Below are 6 sheets that contain tantalum. Their density of states near the Fermi level, mean nearest-neighbour distance, energy above the bulk and work function come from calculations with r2SCAN+rVV10, run in VASP 6.6.1.

\begin{tabular}{lrrrrr}
\hline
crystal & form & DOS within 0.2 eV of the Fermi level (states/eV per atom) & mean nearest-neighbour distance (Å) & energy above the bulk (J/m²) & work function (eV) \\
\hline
TaW3S8 & 2 layers & 0.262 & 2.408 & 0.41 & 5.88 \\
TaMoS4 & single layer & 0.372 & 2.426 & 0.38 & 6.11 \\
TaWSeS3 & 2 layers & 0.416 & 2.444 & 0.39 & 5.98 \\
TaS2 & single layer & 0.491 & 2.469 & 0.37 & 5.14 \\
TaMoSe4 & single layer & 0.515 & 2.554 & 0.39 & 5.61 \\
HfTaTe4 & single layer & 0.503 & 2.823 & 0.35 & 4.56 \\
\hline
\end{tabular}

Of all the crystals here, TaW3S8 has the highest energy above the bulk, with 0.41 J/m². The lowest energy above the bulk is found for HfTaTe4, with 0.35 J/m². The energy above the bulk and the mean nearest-neighbour distance tend to move in opposite directions. A crystal with a higher energy above the bulk usually has a smaller mean nearest-neighbour distance. Not every pair fits. Compare TaMoSe4 (energy above the bulk 0.39 J/m², mean nearest-neighbour distance 2.554 Å) with TaMoS4 (energy above the bulk 0.38 J/m², mean nearest-neighbour distance 2.426 Å). The energy above the bulk is higher for TaMoSe4, and yet the mean nearest-neighbour distance is larger.